Listed below are the work function and net spin moment per atom of 6 films with (010) faces that contain cobalt. All values were obtained from PBEsol calculations in SIESTA 5.4.2. Atomic positions and cell parameters were taken from earlier relaxations with PBE.

| crystal | crystal structure | film | work function (eV) | net moment per atom (μB) |
|---|---|---|---|---|
| FeCo(010) | P2_1/m | 4.0 Å | 4.659 | 2.296 |
| MnFeCo2(010) | Immm | 4.1 Å | 4.577 | 2.443 |
| CoNiCu(010) | Imm2 | 5.4 Å | 4.554 | 0.825 |
| FeCoB2(010) | Pmc2_1 | 3.9 Å | 4.549 | 0.795 |
| Fe3CoNi2(010) | C2/m | 7.2 Å | 4.426 | 1.900 |
| Na2CoRuO4(010) | C2/m | 7.6 Å | 3.183 | 0.550 |

The net spin moment per atom tends to increase with the work function: crystals whose work function is larger mostly have a larger net spin moment per atom. One deviation concerns FeCo(010) and MnFeCo2(010): with 4.659 eV against 4.577 eV, FeCo(010) has the larger work function, yet its net spin moment per atom, 2.296 μB, is smaller than the 2.443 μB of MnFeCo2(010). The largest work function in the table is found for FeCo(010), with 4.659 eV. The smallest work function is that of Na2CoRuO4(010), with 3.183 eV.